# Bulk modulus, band gap, density of states at the Fermi level and elastic constant C33 for a set of crystals of space group P4/mmm that contain oxygen

In this table, 8 crystals of space group P4/mmm that contain oxygen appear with their bulk modulus, band gap, density of states at the Fermi level and elastic constant C33. None of the numbers were measured. All were calculated with PBE in the unnamed plane-wave code.

| crystal | bulk modulus (GPa) | band gap (eV) | DOS at the Fermi level (states/eV per atom) | C33 (GPa) |
|---|---|---|---|---|
| Ba2TiPbO6 | 122.4 | 0.000 | 0.023 | 223 |
| BaSnSO2 | 87.1 | 0.000 | 0.142 | 150 |
| ReWO6 | 237.9 | 0.000 | 0.161 | 617 |
| BaSnSeO2 | 75.6 | 0.000 | 0.215 | 132 |
| Sr2ZrVO6 | 162.9 | 0.000 | 0.261 | 304 |
| SrCaNb2O6 | 176.2 | 0.000 | 0.266 | 352 |
| BaSnTeO2 | 60.1 | 0.000 | 0.353 | 112 |
| WSO6 | 159.7 | 0.000 | 0.633 | 431 |

Sorting by elastic constant C33 brings out a trend: the bulk modulus is mostly higher where the elastic constant C33 is higher, even if not in every case. One exception is WSO6: its elastic constant C33 is higher than that of Sr2ZrVO6 (431 GPa against 304 GPa), yet its bulk modulus is lower, at 159.7 GPa against 162.9 GPa. Averaged over the 4 crystals that contain barium, the elastic constant C33 is 154 GPa, against 426 GPa for the rest.

Compared with measurements, band gaps from PBE are usually too small.